Each row is one of 6 point defects in crystals that contain boron, and the columns give the distance to the site's neighbours, change in volume per atom and density of states near the Fermi level. The numbers are calculated, using r2SCAN+rVV10 as implemented in VASP 6.6.1.

| crystal | crystal structure | defect | mean distance to neighbours (Å) | change in volume (%) | DOS within 0.4 eV of the Fermi level (states/eV per atom) |
|---|---|---|---|---|---|
| MoB2 | P6_3/mmc | 12.5% C | 1.7020 | -0.851 | 0.40 |
| CoB | Pnma | 25% Fe | 2.1254 | 1.603 | 0.40 |
| GaBSb2 | R3m | 14.3% Sn | 2.7393 | 1.998 | 0.23 |
| WB | I4_1/amd | 25% P | 2.4421 | 12.555 | 0.41 |
| WB2 | P6_3/mmc | 12.5% O | 1.9499 | 5.044 | 0.32 |
| LaRu3B2 | P6/mmm | Cl-doped, cell of 36 atoms | 2.3291 | 1.924 | 0.61 |

The density of states near the Fermi level spans from 0.23 states/eV per atom for GaBSb2 with 14.3% Sn up to 0.61 states/eV per atom for Cl-doped LaRu3B2. If you look for a relation between the change in volume per atom and the density of states near the Fermi level here, you won't find a clear one.